# Defect formation energy, maximum shift of a host atom and outward shift of the neighbours across point defects in crystals that contain tungsten

The table below lists the defect formation energy, maximum shift of a host atom and outward shift of the neighbours of 15 point defects in crystals that contain tungsten, calculated with PET-OMat-S in UPET.

```
crystal,crystal structure,defect,defect formation energy (eV),max. shift of a host atom (Å),mean outward shift of neighbours (Å)
Ta2W2Si7Ge,Imm2,"Si vacancy (site 2 of 7), cell of 23 atoms",2.629,0.093,-0.002
TaNbWSe4S2,–,"Se vacancy (site 2 of 4), sheet, cell of 26 atoms",2.560,0.146,0.072
WP2,Cmc2_1,"P vacancy (4-fold site), cell of 35 atoms",2.449,0.263,-0.246
WMoSi4,Cmmm,"Si vacancy (next to 3 Mo, 5 Si and 2 W), cell of 35 atoms",2.147,0.114,0.002
WP,WC type,"P vacancy, cell of 35 atoms",1.843,0.064,-0.005
WSiGe,I4mm,"W-on-Ge antisite, cell of 27 atoms",1.821,0.032,-0.009
ZrHfW4,F-43m,"W-on-Hf antisite, cell of 24 atoms",1.538,0.023,-0.020
Co3W,P6_3/mmc,"Co-on-W antisite, cell of 24 atoms",0.760,0.039,-0.030
TaWMo2P4,Amm2,"W-on-Mo antisite (site 1 of 2), cell of 24 atoms",0.498,0.004,0.002
TaWMoP3,Amm2,"W-on-Mo antisite, cell of 30 atoms",0.481,0.004,0.001
WN,WC type,"N vacancy, cell of 35 atoms",0.034,0.102,-0.040
CrW2MoN4,P3m1,"Cr-on-Mo antisite, cell of 32 atoms",-0.105,0.079,-0.026
WMo3N4,P-6m2,"Mo vacancy (site 2 of 2), cell of 31 atoms",-0.128,0.097,0.006
AlWBi,I4mm,"W vacancy, cell of 26 atoms",-0.328,0.163,0.013
TaW2Mo2N5,P3m1,"Mo vacancy (site 1 of 2), cell of 39 atoms",-1.149,0.152,-0.001
```

The maximum shift of a host atom and the outward shift of the neighbours show no clear relation in this table.

All defects are treated as neutral, with energies given for atoms exchanged with the pure elements.